### Calculated band gap and maximum atomic spin moment across sheets that contain nickel

We computed band gap and maximum atomic spin moment with PBE in CP2K 2026.2 for 7 sheets that contain nickel, and the table gives the results. For the structures, we relied on a prior relaxation with PBEsol.

| crystal | band gap (eV) | max. spin moment of an atom (μB) |
|---|---|---|
| NiIBr | 0.4 | 1.300 |
| NiICl | 0.3 | 1.308 |
| MgNiCl4 | 1.5 | 1.464 |
| CdNiCl4 | 1.6 | 1.479 |
| NiI2O8 | 1.2 | 1.482 |
| NiCl2O8 | 1.8 | 1.617 |
| CrNiO4 | 0.0 | 2.050 |

Knowing the band gap of a crystal here tells you little about its maximum atomic spin moment. Looking at the maximum atomic spin moment, CrNiO4 sits at the top with 2.050 μB, while NiIBr is at the bottom with 1.300 μB. If we split the table, the 3 crystals that contain oxygen average 1.716 μB in maximum atomic spin moment, the remaining ones 1.388 μB.